Table: transverse speed of sound, estimated Vickers hardness, lattice parameter c and elastic constant C13 for crystals with the wurtzite structure

Here we have 12 crystals with the wurtzite structure. For each one the table gives the transverse speed of sound, estimated Vickers hardness, lattice parameter c and elastic constant C13. These are calculated values, from PET-OMat-S runs in UPET.

<table>
<tr><th>crystal</th><th>transverse speed of sound (km/s)</th><th>estimated Vickers hardness (GPa)</th><th>c (Å)</th><th>C13 (GPa)</th></tr>
<tr><td>GaSb</td><td>2.275</td><td>4.1</td><td>7.203</td><td>18.93</td></tr>
<tr><td>AlP</td><td>4.485</td><td>7.0</td><td>6.373</td><td>39.02</td></tr>
<tr><td>InN</td><td>2.893</td><td>8.4</td><td>5.794</td><td>76.81</td></tr>
<tr><td>GaAs</td><td>2.741</td><td>5.7</td><td>6.683</td><td>21.55</td></tr>
<tr><td>AlN</td><td>6.199</td><td>18.6</td><td>5.012</td><td>85.71</td></tr>
<tr><td>SiGe</td><td>3.692</td><td>7.8</td><td>6.500</td><td>23.79</td></tr>
<tr><td>InAs</td><td>2.167</td><td>3.8</td><td>7.174</td><td>23.41</td></tr>
<tr><td>BP</td><td>7.325</td><td>23.9</td><td>5.305</td><td>23.62</td></tr>
<tr><td>GaP</td><td>3.440</td><td>7.1</td><td>6.397</td><td>30.85</td></tr>
<tr><td>GaN</td><td>4.453</td><td>17.7</td><td>5.241</td><td>70.37</td></tr>
<tr><td>AlSb</td><td>2.625</td><td>4.2</td><td>7.216</td><td>21.60</td></tr>
<tr><td>InP</td><td>2.620</td><td>4.7</td><td>6.900</td><td>27.71</td></tr>
</table>

Which crystal has the highest transverse speed of sound? It is BP, at 7.325 km/s. The lowest belongs to InAs, at 2.167 km/s. The estimated Vickers hardness and the transverse speed of sound tend to rise together in this table. A crystal with a higher estimated Vickers hardness will most often have a higher transverse speed of sound. A few may break the pattern.

Not every pair follows the trend. For InN the estimated Vickers hardness is 8.4 GPa and the transverse speed of sound is 2.893 km/s. For AlP they are 7.0 GPa and 4.485 km/s. So InN has the higher estimated Vickers hardness, but its transverse speed of sound is lower. Now group the crystals. Take the 3 that contain indium. Their transverse speed of sound averages 2.560 km/s. For the rest, the average is 4.137 km/s. Now follow one group of the periodic table: InN 2.893 km/s, InP 2.620 km/s, InAs 2.167 km/s. Only one element changes, moving down the group. The transverse speed of sound falls at each step.